# Calculated band gap and mean nearest-neighbour distance for crystals that contain magnesium

For 9 crystals that contain magnesium, the table gives the band gap and mean nearest-neighbour distance as calculated with PBEsol using VASP.

| crystal | band gap (eV) | mean nearest-neighbour distance (Å) |
|---|---|---|
| Mg3Ir (P6_3/mmc) | 0.00 | 2.6554 |
| MgCdSe2 (Amm2) | 1.32 | 2.5894 |
| Mg8Cd2TeSeS8 (Pm) | 1.24 | 2.4734 |
| MgCdSn2O6 (Pmn2_1) | 1.56 | 2.0847 |
| Mg3CdCu8 (P-4m2) | 0.00 | 2.5850 |
| MgO2 (Pa-3) | 3.87 | 1.6859 |
| MgC2 (P4_2/mnm) | 2.32 | 1.5517 |
| MgNbVO6 (Cm) | 2.51 | 1.8113 |
| MgTi2PbO6 (I4mm) | 2.02 | 1.9289 |

The largest mean nearest-neighbour distance is found for Mg3Ir and the smallest for MgC2, with 2.6554 Å and 1.5517 Å. The band gap mostly falls as the mean nearest-neighbour distance rises across the table. Compared with Mg8Cd2TeSeS8, MgCdSe2 has the larger mean nearest-neighbour distance (2.5894 Å against 2.4734 Å) and still the larger band gap (1.32 eV against 1.24 eV).